For 7 crystals that contain titanium, band gaps were calculated with G0W0@LDA in ABINIT 10.8.3 and are tabulated below. Before these calculations, each structure was relaxed with LDA. The column of mean atomic mass follows directly from each formula.

```
crystal,mean atomic mass (u),band gap (eV)
BaTiO3 (Amm2),47,3.63
CaTiO3 (cubic perovskite),27,3.55
TiO2 (Fd-3m),27,5.64
TiSiO4 (Cmmm),23,2.93
BaTiO3 (cubic perovskite),47,3.20
TiOF2 (P4/mmm),25,4.17
SrTiO3 (cubic perovskite),37,3.47
```

Extremes of band gap: TiO2 at 5.64 eV and TiSiO4 at 2.93 eV. The band gap appears unrelated to the mean atomic mass within this set. Along CaTiO3 3.55 eV, SrTiO3 3.47 eV, BaTiO3 (cubic perovskite) 3.20 eV, each step down the group reduces the band gap.